Gap between filled and empty levels and substitution energy, gallium-doped crystals that contain oxygen

Listed below are 10 gallium-doped crystals that contain oxygen. Their gap between filled and empty levels and substitution energy were calculated in VASP 6.6.1 with r2SCAN.

```
crystal    crystal structure                      defect  gap between filled and empty levels (eV)  substitution energy (eV)
Na7Al3O8                 P-1  Ga-doped, cell of 36 atoms                                     3.449                     3.060
Mg4SiSnO8              F-43m  Ga-doped, cell of 28 atoms                                     0.000                     4.280
HfSnO4                  Cmmm  Ga-doped, cell of 24 atoms                                     0.000                     8.030
NiMoO4                  P2/c  Ga-doped, cell of 24 atoms                                     0.000                    -1.256
Sr4SnO6                 R-3c  Ga-doped, cell of 44 atoms                                     0.029                     1.712
Ba2In2O5                Ima2  Ga-doped, cell of 36 atoms                                     1.467                    -0.146
Mg2GeO4               spinel  Ga-doped, cell of 56 atoms                                     0.000                     2.165
SiGeO4                  Cmmm  Ga-doped, cell of 48 atoms                                     0.000                     4.356
BaIn2O4               P2_1/m  Ga-doped, cell of 28 atoms                                     2.769                    -0.052
Sr2TaAlO6              Fm-3m  Ga-doped, cell of 40 atoms                                     4.208                     3.407
```

For the 3 crystals that contain tin, the mean gap between filled and empty levels is 0.010 eV, compared with 1.699 eV for the rest. Between substitution energy and gap between filled and empty levels there is no clear trend in these data.

Defect energies are for neutral defects, with atoms exchanged with the pure elements.